## Computed change in volume per atom and distance to the site's neighbours in point defects in crystals that contain zinc

The change in volume per atom and distance to the site's neighbours shown below were computed for 13 point defects in crystals that contain zinc using MACE-MPA-0 in MACE 0.3.16.

| crystal | crystal structure | defect | change in volume (%) | mean distance to neighbours (Å) |
|---|---|---|---|---|
| Mg3Zn2O5 | Immm | 20% As | 27.811 | 2.691 |
| ZnAu5Pt6 | P-6m2 | 6.67% Ag | -0.127 | 2.872 |
| Zn3AlInO6 | R3m | 4.17% Cl | 2.176 | 2.346 |
| ZnPtSn2 | P-3m1 | Fe-doped, cell of 36 atoms | -0.864 | 2.638 |
| ZnSnO3 | C2/m | 25% Ga | -3.757 | 2.042 |
| ZnCd3O4 | P-43m | In-doped, cell of 32 atoms | 2.152 | 2.108 |
| Zn5Cd3S8 | P3m1 | 12.5% Cl | 3.859 | 2.673 |
| Zn3Cd3TeSe5 | P3m1 | Ga-doped, cell of 48 atoms | 0.230 | 2.559 |
| Mg4ZnO5 | C2/m | Ag-doped, cell of 30 atoms | 2.512 | 2.317 |
| ZnHgTeS | R3m | Li-doped, cell of 28 atoms | -1.541 | 2.591 |
| ZnSe | zinc blende | Ga-doped, cell of 32 atoms | -0.185 | 2.483 |
| ZnCu2SnSe3S | Cm | As-doped, cell of 32 atoms | -0.276 | 2.442 |
| K4ZnP2 | R-3m | Ga-doped, +3% biaxial strain in the (0001) plane, cell of 28 atoms | 0.193 | 2.191 |

The distance to the site's neighbours ranges from 2.042 Å for ZnSnO3 with 25% Ga to 2.872 Å for ZnAu5Pt6 with 6.67% Ag. For these crystals, the distance to the site's neighbours and the change in volume per atom appear to vary independently of one another. For the 5 entries that contain oxygen, the mean distance to the site's neighbours comes to 2.301 Å. The other entries average 2.556 Å.